The minimum direct gap, formation energy, density and volume per atom of crystals of space group Fm-3m from calculation

Below are the minimum direct gap, formation energy, density and volume per atom of 7 crystals of space group Fm-3m, obtained from PBE calculations in CP2K.

| crystal | minimum direct gap (eV) | formation energy (eV/atom) | density (g/cm³) | volume per atom (Å³) |
|---|---|---|---|---|
| Ca2OsH6 | 2.69 | −0.5982 | 4.81 | 10.610 |
| Sr2VGaO6 | 1.48 | −2.5104 | 5.47 | 11.897 |
| Sr2MgWO6 | 3.04 | −2.7805 | 6.20 | 12.848 |
| BaSrZr2O6 | 3.17 | −3.2746 | 5.56 | 15.023 |
| Ba2ZrSnO6 | 3.45 | −2.7064 | 6.38 | 15.123 |
| RbK2BiCl6 | 3.84 | −1.5586 | 2.45 | 39.706 |
| Cs3ScI6 | 2.44 | −1.6040 | 3.59 | 55.815 |

The lowest formation energy, −3.2746 eV/atom, belongs to BaSrZr2O6, and the highest, −0.5982 eV/atom, to Ca2OsH6. The formation energy broadly decreases as the density increases across the table. The trend does not hold for Ba2ZrSnO6 relative to BaSrZr2O6. The density is higher for Ba2ZrSnO6 (6.38 g/cm³) than for BaSrZr2O6 (5.56 g/cm³), while the formation energy is higher for Ba2ZrSnO6 (−2.7064 eV/atom) than for BaSrZr2O6 (−3.2746 eV/atom). The 4 crystals that contain oxygen have a mean formation energy of −2.8180 eV/atom, the others one of −1.2536 eV/atom.